Calculated Sommerfeld coefficient, maximum lasting d-shell moment and maximum instantaneous d-shell moment for crystals of space group P-6m2

We calculated the Sommerfeld coefficient, maximum lasting d-shell moment and maximum instantaneous d-shell moment of 10 crystals of space group P-6m2 with PBEsol+DMFT, using w2dynamics. The results are summarized in the table. Structural relaxation was done beforehand, with r2SCAN. The calculations assume a paramagnet at 600 K.

| crystal | Sommerfeld coefficient γ (mJ/(K²·mol of atoms)) | max. lasting moment of a d shell (μB) | max. instantaneous moment of a d shell (μB) |
|---|---|---|---|
| GaRu3Ge2 | 6.03 | 0.37 | 1.5 |
| Sr2NiCuSb2 | 2.56 | 0.30 | 0.9 |
| Sr2NiCuAs2 | 1.39 | 0.21 | 1.0 |
| Mg2CrMoN4 | 0.28 | 0.15 | 1.9 |
| Sr2NiCuP2 | 0.93 | 0.14 | 1.0 |
| W3MoN4 | 1.27 | 0.13 | 1.7 |
| Ta3MoN4 | 1.19 | 0.11 | 1.7 |
| ZrTiN2 | 0.79 | 0.06 | 1.4 |
| Ti2W3N5 | 0.69 | 0.04 | 1.5 |
| W3Mo2C5 | 0.42 | 0.02 | 1.7 |

In most cases, a crystal whose Sommerfeld coefficient is larger also has a larger maximum lasting d-shell moment. One exception is Ta3MoN4. Its Sommerfeld coefficient of 1.19 mJ/(K²·mol of atoms) is larger than the 0.28 mJ/(K²·mol of atoms) of Mg2CrMoN4, but its maximum lasting d-shell moment, 0.11 μB, is smaller than that of Mg2CrMoN4, 0.15 μB.